Current results on longitudinal speed of sound, maximum zone-centre phonon frequency without LO shift and linear thermal expansion coefficient at 300 K for crystals of two elements

This report covers 8 crystals of two elements. For each of them I calculated the longitudinal speed of sound, maximum zone-centre phonon frequency without LO shift and linear thermal expansion coefficient at 300 K with PBEsol in Quantum ESPRESSO, and the table gives the values.

```
crystal            longitudinal speed of sound (km/s)  max. phonon at Γ, no LO shift (cm⁻¹)  linear thermal expansion at 300 K (×10⁻⁶/K)
Ta3Au (Pm-3n)                                   4.255                                 208.5                                            7
Zr3Hg (Pm-3n)                                   4.671                                 253.9                                            9
TiN (zinc blende)                               8.691                                 565.6                                            3
La2O3 (P-3m1)                                   5.193                                 440.5                                           13
NiCu2 (Immm)                                    5.573                                 250.5                                           12
CuW (P4/nmm)                                    4.719                                 228.3                                            8
Be5Pd (F-43m)                                   8.452                                 869.8                                           11
GaN (P4_2/mnm)                                  7.096                                 731.0                                            4
```

The values of longitudinal speed of sound do not follow the linear thermal expansion coefficient at 300 K in any obvious way.